Below are the Poisson's ratio, elastic constant C12 and lattice parameter a of 13 crystals of the CsCl type. All values were calculated with PBE using GPAW.

| crystal | Poisson's ratio | C12 (GPa) | a (Å) |
|---|---|---|---|
| RuSi | 0.322 | 134 | 2.94 |
| ZnCu | 0.370 | 111 | 2.97 |
| TiAg | 0.367 | 105 | 3.28 |
| CdCu | 0.365 | 84 | 3.20 |
| CdAg | 0.396 | 74 | 3.38 |
| YAu | 0.329 | 64 | 3.60 |
| ScCd | 0.290 | 59 | 3.54 |
| YAg | 0.320 | 54 | 3.64 |
| YCu | 0.293 | 50 | 3.48 |
| YMg | 0.281 | 36 | 3.80 |
| LiIn | 0.260 | 29 | 3.39 |
| CaCd | 0.256 | 25 | 3.84 |
| RbCl | 0.281 | 6 | 3.99 |

Poisson's ratio ranges from 0.256 for CaCd to 0.396 for CdAg. In most cases, the crystals whose elastic constant C12 is higher also have a higher Poisson's ratio. Not every pair follows this. For RuSi, the elastic constant C12 is higher than for CdAg (134 GPa against 74 GPa), but the Poisson's ratio is lower (0.322 against 0.396). The series YCu 0.293, YAg 0.320, YAu 0.329 changes one element down a group, and each step raises the Poisson's ratio.